We report formation energy, volume per atom and maximum zone-centre phonon frequency without LO shift of 9 crystals of space group P4/nmm, all computed with PET-OMat-S using UPET.

| crystal | formation energy (eV/atom) | volume per atom (Å³) | max. phonon at Γ, no LO shift (cm⁻¹) |
|---|---|---|---|
| NaFeAs | -0.274 | 18.094 | 276.3 |
| Cr4GaIn | 0.129 | 13.722 | 298.2 |
| ThInTe | -0.806 | 30.067 | 143.3 |
| TiBeCdPb2 | 0.347 | 24.228 | 438.7 |
| KNaInHg | -0.108 | 32.852 | 142.0 |
| Na2NdBiSb | -0.339 | 30.527 | 287.1 |
| MnAuAs | 0.035 | 18.067 | 185.4 |
| ScHgC2 | 0.310 | 16.468 | 1608.0 |
| CrBrCl | -0.539 | 22.763 | 194.2 |

A higher maximum zone-centre phonon frequency without LO shift tends to go with a higher formation energy. Counter to this, the formation energy of Na2NdBiSb (-0.339 eV/atom) is lower than that of MnAuAs (0.035 eV/atom), although Na2NdBiSb has the higher maximum zone-centre phonon frequency without LO shift (287.1 cm⁻¹ against 185.4 cm⁻¹). Despite similar maximum zone-centre phonon frequencies without LO shift, 143.3 cm⁻¹ and 142.0 cm⁻¹, the formation energy of ThInTe (-0.806 eV/atom) differs clearly from that of KNaInHg (-0.108 eV/atom).